This table holds mean nearest-neighbour distance and electron–phonon coupling constant for 9 crystals that contain tungsten. The values come from r2SCAN calculations run in the unnamed code.

```
crystal,mean nearest-neighbour distance (Å),electron–phonon coupling λ
ReW (CsCl type),2.7115,1.277
CuW (P4/mmm),2.6487,0.728
NbW2CN2 (P3m1),2.1766,0.701
RhW (P4/mmm),2.7355,0.345
TaW7 (Pm-3),2.6115,0.325
W3Mo (P4/mmm),2.7406,0.297
W7Mo (Pm-3),2.5991,0.244
Ti2WSi6 (C222),2.5341,0.229
Nb3W5 (Im-3m),2.7811,0.208
```

Sorting the crystals by electron–phonon coupling constant leaves the mean nearest-neighbour distances without a clear trend. ReW tops the table in electron–phonon coupling constant with 1.277, while Nb3W5 comes last with 0.208.